## Crystals of three elements: formation energy, volume per atom and minimum direct gap

For 10 crystals of three elements, the formation energy, volume per atom and minimum direct gap given here were computed at the vdW-DF-cx level using SIESTA 5.4.2.

```
crystal	structure	formation energy (eV/atom)	volume per atom (Å³)	minimum direct gap (eV)
TlBiSe2	R-3m	-0.486	30.0	0.2
LiBiSe2	R-3m	-0.798	24.1	1.0
In2H2C	I-4m2	0.742	18.8	1.1
K4HgP2	R-3m	-0.488	34.1	1.2
WTeSe	P-3m1	-0.215	22.8	1.3
GeSnO2	Cm	-1.290	16.1	1.8
Sc2H3Br3	R32	-1.350	16.0	2.1
BiSbBr6	C2	-0.952	35.1	2.3
Ca2MgTe3	Cc	-1.224	40.3	3.0
MgSiN2	Pna2_1	-1.457	10.9	4.5
```

- The highest formation energy in the table belongs to In2H2C (0.742 eV/atom), and the lowest to MgSiN2 (-1.457 eV/atom).
- The formation energies and minimum direct gaps broadly run against each other: where the formation energy is higher, the minimum direct gap is mostly smaller.
- WTeSe and LiBiSe2 run counter to this tendency. WTeSe has the higher formation energy of the two, -0.215 eV/atom against -0.798 eV/atom, but a larger minimum direct gap, 1.3 eV against 1.0 eV.